This table holds ionisation energy and minimum direct gap for 13 films with (10-10) faces. The calculations used HSE06@PBE as implemented in GPAW 26.7.0. The structures were relaxed beforehand with PBEsol.

```json
[
  {"crystal": "LuF3(10-10)", "crystal structure": "P-3m1", "film": "13.2 Å", "ionisation energy (eV)": 11.454, "minimum direct gap (eV)": 9.9},
  {"crystal": "BeO(10-10)", "crystal structure": "wurtzite", "film": "7.0 Å", "ionisation energy (eV)": 8.405, "minimum direct gap (eV)": 7.3},
  {"crystal": "MgSe(10-10)", "crystal structure": "wurtzite", "film": "14.6 Å", "ionisation energy (eV)": 6.865, "minimum direct gap (eV)": 3.6},
  {"crystal": "ZnS(10-10)", "crystal structure": "wurtzite", "film": "16.4 Å", "ionisation energy (eV)": 6.789, "minimum direct gap (eV)": 3.5},
  {"crystal": "CdSe(10-10)", "crystal structure": "wurtzite", "film": "7.4 Å", "ionisation energy (eV)": 6.214, "minimum direct gap (eV)": 2.1},
  {"crystal": "Al6SbAs3P2(10-10)", "crystal structure": "P31m", "film": "6.0 Å", "ionisation energy (eV)": 5.753, "minimum direct gap (eV)": 1.8},
  {"crystal": "CdTe(10-10)", "crystal structure": "–", "film": "12 Å, Te at the surface", "ionisation energy (eV)": 5.668, "minimum direct gap (eV)": 2.0},
  {"crystal": "SiC(10-10)", "crystal structure": "wurtzite", "film": "8.0 Å, H-capped", "ionisation energy (eV)": 5.589, "minimum direct gap (eV)": 4.2},
  {"crystal": "NaLi2H3(10-10)", "crystal structure": "P-3m1", "film": "5.3 Å", "ionisation energy (eV)": 5.399, "minimum direct gap (eV)": 4.1},
  {"crystal": "Ga3Sb2P(10-10)", "crystal structure": "–", "film": "11 Å, P at the surface", "ionisation energy (eV)": 5.167, "minimum direct gap (eV)": 0.9},
  {"crystal": "HgTe(10-10)", "crystal structure": "P3_121", "film": "10.4 Å", "ionisation energy (eV)": 5.138, "minimum direct gap (eV)": 0.9},
  {"crystal": "ZnTe(10-10)", "crystal structure": "P6_422", "film": "6.2 Å", "ionisation energy (eV)": 5.107, "minimum direct gap (eV)": 2.0},
  {"crystal": "SiGe(10-10)", "crystal structure": "wurtzite", "film": "13.5 Å, H-capped", "ionisation energy (eV)": 4.667, "minimum direct gap (eV)": 1.3}
]
```

In most cases, the crystal with the higher ionisation energy also has the larger minimum direct gap. ZnS(10-10) and SiC(10-10) break the trend. With 6.789 eV, the ionisation energy of ZnS(10-10) is higher than the 5.589 eV of SiC(10-10). The minimum direct gap of ZnS(10-10) is smaller, though: 3.5 eV against 4.2 eV. In ionisation energy, SiGe(10-10) sits at the bottom with 4.667 eV. LuF3(10-10) sits at the top with 11.454 eV.